For 7 crystals with the cubic perovskite structure that contain oxygen, the following table gives the lattice parameter a, Debye temperature and elastic constant C44. All values were calculated with SevenNet-0, using SevenNet.

```
crystal	a (Å)	elastic Debye temperature (K)	C44 (GPa)
TaZnO3	4.00	391	35.51
LaScO3	4.08	539	70.34
TaHgO3	4.03	336	42.62
YAlO3	3.72	699	110.11
TaCdO3	4.02	331	26.90
BaZrO3	4.25	508	79.94
BaTaO3	4.14	415	63.17
```

There is a tendency for Debye temperature and elastic constant C44 to go together: a higher Debye temperature generally comes with a higher elastic constant C44. The tendency has exceptions. One is TaZnO3, which has a higher Debye temperature than TaHgO3 (391 K against 336 K) but an elastic constant C44 of 35.51 GPa, lower than the 42.62 GPa of TaHgO3. The highest elastic constant C44 in the table belongs to YAlO3, at 110.11 GPa, and the lowest to TaCdO3, at 26.90 GPa.